### Single layers: ionisation energy and band gap

For 9 single layers, the ionisation energy and band gap listed here come from calculations with PBE, carried out in PySCF.

```
crystal,ionisation energy (eV),band gap (eV)
BN,5.83,4.65
AlN,5.33,3.00
TeO2,6.16,2.52
GaN,5.28,2.14
In8TeSe4S3,5.92,1.47
InTe,5.43,1.37
PtTe2,4.80,0.82
MnBiSbSe4,5.24,0.38
Hf3TeSe5,5.23,0.27
```

PtTe2 has the lowest ionisation energy in the table (4.80 eV), and TeO2 the highest (6.16 eV). There is a general trend linking the two properties. Crystals whose ionisation energy is higher mostly have a band gap that is larger too. Not every crystal follows suit. Although In8TeSe4S3 exceeds AlN in ionisation energy, with 5.92 eV against 5.33 eV, its band gap of 1.47 eV is smaller than that of AlN, which is 3.00 eV. Another counterexample comes from TeO2 and BN. Although TeO2 has a higher ionisation energy (6.16 eV versus 5.83 eV), its band gap is smaller than that of BN, at 2.52 eV against 4.65 eV. GaN and MnBiSbSe4 are almost identical in ionisation energy, at 5.28 eV and 5.24 eV, yet their band gap differs clearly: 2.14 eV against 0.38 eV.